The band gap, density and mean nearest-neighbour distance of crystals that contain calcium

For 8 crystals that contain calcium I calculated the band gap, density and mean nearest-neighbour distance with PBEsol, using VASP, and the following table sets out the results. The mean atomic mass in the table is not a result of the calculations. It follows directly from the formula.

| crystal | band gap (eV) | mean atomic mass (u) | density (g/cm³) | mean nearest-neighbour distance (Å) |
|---|---|---|---|---|
| KCaF3 (cubic perovskite) | 6.2 | 27.2 | 2.6 | 2.3889 |
| BaCaHf2O6 (Amm2) | 3.7 | 63.0 | 7.6 | 2.1431 |
| SrCaTi2O6 (I4mm) | 2.0 | 31.9 | 4.5 | 2.0178 |
| SrCaTe2 (R-3m) | 1.4 | 95.7 | 4.7 | 3.2015 |
| CaZnGe2O6 (P4/mmm) | 1.0 | 34.7 | 5.6 | 1.9987 |
| CaScGaC2 (P-4m2) | 0.3 | 35.8 | 3.6 | 2.3650 |
| Ba3Ca (Cu3Au type) | 0.0 | 113.0 | 3.5 | 4.2454 |
| Ba2SrCa3Hg4 (Pm) | 0.0 | 128.5 | 6.2 | 3.2597 |

On the whole, crystals with a larger band gap have a lower mean atomic mass, though the rule is not strict. I would point to BaCaHf2O6 and CaZnGe2O6 as a case that goes against this. Although BaCaHf2O6 has the larger band gap (3.7 eV, compared with 1.0 eV), its mean atomic mass (63.0 u) is higher than that of CaZnGe2O6 (34.7 u).